We calculated the defect formation energy, outward shift of the neighbours and maximum shift of a host atom for 10 point defects in crystals that contain tungsten using r2SCAN in VASP, and the results are gathered in the table.

| crystal | crystal structure | defect | defect formation energy (eV) | mean outward shift of neighbours (Å) | max. shift of a host atom (Å) |
|---|---|---|---|---|---|
| NbW4 | I4/mmm | W-on-Nb antisite, cell of 25 atoms | 0.238 | 0.0 | 0.02 |
| W2MoN3 | R32 | Mo vacancy, cell of 23 atoms | −2.016 | 0.0 | 0.07 |
| WP | WC type | P-on-W antisite, cell of 36 atoms | 2.775 | 0.0 | 0.07 |
| TiAl6W | C2/m | W-on-Al antisite (next to 8 Al, 1 Ti and 3 W), cell of 24 atoms | 2.342 | 0.0 | 0.07 |
| TaW3Si8 | P4/mmm | Si vacancy (next to 5 Si, 2 Ta and 3 W), cell of 23 atoms | 2.788 | 0.0 | 0.11 |
| Al5CuWMo | P4/mmm | Mo vacancy, cell of 31 atoms | 2.421 | 0.0 | 0.14 |
| WN | WC type | W vacancy, cell of 35 atoms | −3.390 | 0.1 | 0.16 |
| ReWO6 | Cmmm | O vacancy (site 6 of 6), cell of 23 atoms | 4.053 | 0.2 | 0.34 |
| TaWO4 | P-42_1m | O vacancy (next to 2 Ta and 1 W), cell of 23 atoms | 6.172 | −0.1 | 0.37 |
| WO3 | Cmcm | W vacancy, cell of 31 atoms | 14.357 | −0.2 | 0.76 |

Looking down the table, you will see that a larger maximum shift of a host atom mostly comes with a higher defect formation energy, although not in every case. Compare the P-on-W antisite in WP with the W vacancy in WN. The defect formation energy is 2.775 eV for the P-on-W antisite in WP and −3.390 eV for the W vacancy in WN, so the P-on-W antisite in WP has the higher defect formation energy. Even so, its maximum shift of a host atom is smaller: 0.07 Å against 0.16 Å.

These are neutral defects. Any atom added or removed is taken from or given to the pure element.